This table holds calculated shear modulus, transverse speed of sound and elastic constant C13 for 13 crystals of space group I4/m. The method was PET-OMAD-S, run in UPET.

| crystal | shear modulus (GPa) | transverse speed of sound (km/s) | C13 (GPa) |
|---|---|---|---|
| Li4WO4 | 75.93 | 3.87 | -29.3 |
| CdPb4Te5 | 19.57 | 1.55 | 7.3 |
| In2Te5 | 15.94 | 1.60 | 12.4 |
| Sn4S5 | 20.59 | 2.04 | 30.8 |
| Mg5TeS4 | 44.27 | 3.67 | 33.4 |
| ScAg4 | 41.58 | 2.12 | 96.7 |
| YIn4N5 | 94.52 | 3.45 | 103.3 |
| ZrHf4N5 | 153.49 | 3.48 | 105.7 |
| Sc4AlN5 | 158.03 | 6.04 | 106.6 |
| Sc4InN5 | 134.58 | 5.03 | 113.4 |
| ScAu4 | 46.16 | 1.69 | 122.2 |
| TiW4 | 92.61 | 2.36 | 188.6 |
| Ni4W | 98.21 | 2.82 | 201.8 |

Crystals with a higher shear modulus mostly have a higher transverse speed of sound as well. TiW4 is an exception. Its shear modulus is higher than that of Mg5TeS4, 92.61 GPa against 44.27 GPa. Yet its transverse speed of sound is lower, 2.36 km/s against 3.67 km/s. In shear modulus, Sc4AlN5 leads the table with 158.03 GPa. In2Te5 comes last with 15.94 GPa.